For 7 crystals that contain gallium, the table gives the effective electron mass and minimum direct gap obtained from PBEsol+D3 calculations in SIESTA 5.4.2.

```
crystal,structure,electron mass (mₑ),minimum direct gap (eV)
GaP,zinc blende,0.305,1.994
Ga2O3,C2/m,0.224,2.143
Ga3AlN4,P3m1,0.203,2.381
AlGa2As3,P3m1,0.055,0.872
Ga3AlAs4,I-42m,0.054,0.898
GaAgTe2,I-42d,0.046,0.392
AlGa2Sb3,P3m1,0.027,0.362
```

- The effective electron mass ranges from 0.027 mₑ for AlGa2Sb3 to 0.305 mₑ for GaP.
- Taken over the whole table, a larger effective electron mass is mostly found together with a larger minimum direct gap.
- With a minimum direct gap of 2.381 eV, Ga3AlN4 exceeds GaP (1.994 eV) in this respect, yet the effective electron mass of Ga3AlN4, 0.203 mₑ, is smaller than that of GaP, 0.305 mₑ.
- On average, the effective electron mass is 0.085 mₑ for the 4 crystals that contain aluminium and 0.192 mₑ for the rest.